### Overview of mean nearest-neighbour distance, formation energy, density and band gap in crystals that contain strontium

The table below lists the mean nearest-neighbour distance, formation energy, density and band gap of 16 crystals that contain strontium, all calculated with PBEsol in Quantum ESPRESSO.

```
crystal	structure	mean nearest-neighbour distance (Å)	formation energy (eV/atom)	density (g/cm³)	band gap (eV)
SrMgHfTiO6	Pmm2	1.99	-3.120	5.529	2.7
BaSrZrTiO6	P4/n	2.13	-3.313	5.788	2.5
BaSrO4	Pmmn	1.86	-1.966	5.347	2.3
Ba2SrTi3O9	Cmm2	2.08	-3.240	5.793	1.8
LiSrH3	cubic perovskite	2.03	-0.573	3.073	1.6
SrCaSn2O6	P4/mmm	2.18	-2.226	5.801	1.5
SrSc2ZrO6	P4/mmm	2.12	-2.981	4.880	1.4
Sr2ScTaO6	P4/mmm	2.13	-3.238	6.276	1.4
Sr2SnPbO6	Fm-3m	2.22	-1.978	6.981	0.0
SrCoPO2	P4/mmm	2.21	-0.829	5.084	0.0
BaSrRu2O6	P4/mmm	2.13	-1.860	7.059	0.0
Sr2PtS2O2	I4/mmm	2.34	-1.557	6.302	0.0
BaSrPb2O6	P4/mmm	2.30	-1.727	7.939	0.0
SrAuAs	P6_3/mmc	2.82	-0.929	8.267	0.0
Sr2ZrTaO6	P4/mmm	2.19	-3.143	6.701	0.0
Sr2CuO3	Immm	2.12	-2.178	5.594	0.0
```

Looking at mean nearest-neighbour distance and band gap side by side, most crystals with a larger mean nearest-neighbour distance show a smaller band gap. An example that goes the other way: the mean nearest-neighbour distance of SrCaSn2O6 (2.18 Å) is larger than that of Sr2CuO3 (2.12 Å), and still SrCaSn2O6 has a larger band gap, 1.5 eV compared with 0.0 eV.

The same happens with BaSrZrTiO6 and LiSrH3. Although BaSrZrTiO6 has a larger mean nearest-neighbour distance than LiSrH3 (2.13 Å versus 2.03 Å), its band gap of 2.5 eV is larger than that of LiSrH3, which is 1.6 eV. At the upper end of the mean nearest-neighbour distance range is SrAuAs, with 2.82 Å. At the lower end is BaSrO4, with 1.86 Å.

Measured band gaps are usually larger than those calculated with PBEsol.